The minimum optical phonon frequency, elastic constant C11, elastic constant C33 and Debye temperature of crystals of space group P4/mmm

The table summarizes PET-OMat-S results from UPET 0.3.1 for the minimum optical phonon frequency, elastic constant C11, elastic constant C33 and Debye temperature of 12 crystals of space group P4/mmm.

```
crystal	min. optical phonon at Γ (cm⁻¹)	C11 (GPa)	C33 (GPa)	elastic Debye temperature (K)
Cs2MgPbBr6	-106.50	41.47	42	143
NaLaAsI	-28.07	80.50	64	221
AlInPt5	59.82	222.57	215	236
NiAg2Ru	85.40	211.74	168	266
ZrHfPd6	57.12	243.22	243	335
Mn2CoPd	151.16	200.57	209	388
Ga2RhRu	101.78	298.20	301	395
Fe6RuGe	113.86	250.98	173	409
TaNbRu6	100.98	351.77	352	413
Co2NiIr	121.85	343.04	209	426
CoRuSi2	120.19	349.52	374	509
K2NbSbO6	-183.78	345.75	345	659
```

Of all entries, CoRuSi2 shows the highest elastic constant C33, 374 GPa, and Cs2MgPbBr6 the lowest, 42 GPa. Looking down the table, the crystals with a higher elastic constant C33 mostly show a higher elastic constant C11 as well. Still, there are departures from the trend, such as ZrHfPd6 and Co2NiIr. Here ZrHfPd6 has the higher elastic constant C33, at 243 GPa against 209 GPa, while its elastic constant C11 is lower, at 243.22 GPa against 343.04 GPa.

Negative values in the phonon frequencies should be read as imaginary frequencies. Where they appear, the structure is not stable in this form.